### Band gap and ionisation energy of films that contain cadmium: calculated values

Calculations with r2SCAN in VASP 6.6.1 provided the band gap and ionisation energy of the 15 films that contain cadmium collected in the following table. The crystal structures used in these calculations had previously been relaxed with PBEsol.

```
crystal            crystal structure                     film  band gap (eV)  ionisation energy (eV)
MgCdS2(11-20)                      –    8 Å, S at the surface           2.94                   6.568
MgCdSe2(11-20)                   R3m                    8.5 Å           2.50                   6.317
CdS(11-20)                  wurtzite                    8.2 Å           2.34                   6.383
ZnCd3Te4(010)                     Cm                   11.3 Å           2.10                   5.549
MgCd4Te3Se2(100)               I-4m2                    9.0 Å           1.87                   5.610
Cd2HgTe2Se(11-20)               P3m1                    6.7 Å           1.58                   5.428
CdGeN2(010)                        –  14 Å, Cd at the surface           1.37                   6.000
BaCdAsF(100)                  P4/nmm                   13.1 Å           1.29                   3.653
CdO(11-20)                  wurtzite                    7.2 Å           1.02                   6.135
CdPbSe2(100)                  Pmn2_1                    6.1 Å           0.96                   5.061
CdSb(001)                       Pbca                    8.5 Å           0.88                   4.647
CaCd2As2(11-20)                P-3m1                    8.7 Å           0.83                   4.391
CdCu2SiTe4(100)                I-42m                   12.2 Å           0.69                   5.386
Cd2BiAs(010)                       –   8 Å, Bi at the surface           0.51                   4.221
CaCdTe2(110)                       –   9 Å, Cd at the surface           0.40                   5.573
```

The table shows a tendency for the ionisation energy to increase along with the band gap, such that crystals with a larger band gap mostly have a higher ionisation energy. A counterexample is provided by BaCdAsF(100) and CaCdTe2(110). With a band gap of 1.29 eV, BaCdAsF(100) exceeds the 0.40 eV of CaCdTe2(110) in this respect, yet its ionisation energy is lower: 3.653 eV, as opposed to 5.573 eV for CaCdTe2(110).